The gap between filled and empty levels and maximum atomic spin moment of 10 point defects in crystals that contain oxygen are collected here. Each value is the result of a calculation with DD-r2SCANH in VASP. The structures come from an earlier relaxation with HSE06.

| crystal | crystal structure | defect | gap between filled and empty levels (eV) | max. spin moment of an atom (μB) |
|---|---|---|---|---|
| MgAl2O4 | Cmcm | As-doped, cell of 70 atoms | 4.031 | 0.41 |
| BaAl2O4 | P6_322 | 8.33% Pb | 3.410 | 0.20 |
| Ga4CdO7 | C2/c | Ga vacancy (site 2 of 2), cell of 23 atoms | 4.502 | 0.78 |
| Li3PO4 | Pmn2_1 | N-doped, cell of 32 atoms | 5.608 | 0.59 |
| Al4CO4 | Cmc2_1 | 3.12% Pb | 3.304 | 0.26 |
| HfSiO4 | I4_1/amd | Ba-doped, cell of 48 atoms | 1.433 | 0.27 |
| Sc2Ge2O7 | C2/m | In-doped, cell of 33 atoms | 4.402 | 0.72 |
| Al2O3 | R-3c | Ag-doped, cell of 70 atoms | 4.355 | 0.85 |
| SiO2 | I-42d | Fe-doped, cell of 24 atoms | 4.164 | 3.80 |
| Sc6TeO12 | R-3 | Pb-doped, cell of 38 atoms | 1.809 | 0.33 |

Crystals with a larger maximum atomic spin moment tend to have a larger gap between filled and empty levels as well. Not every crystal fits. Fe-doped SiO2 has the larger maximum atomic spin moment (3.80 μB, against 0.59 μB for N-doped Li3PO4) but the smaller gap between filled and empty levels (4.164 eV, against 5.608 eV).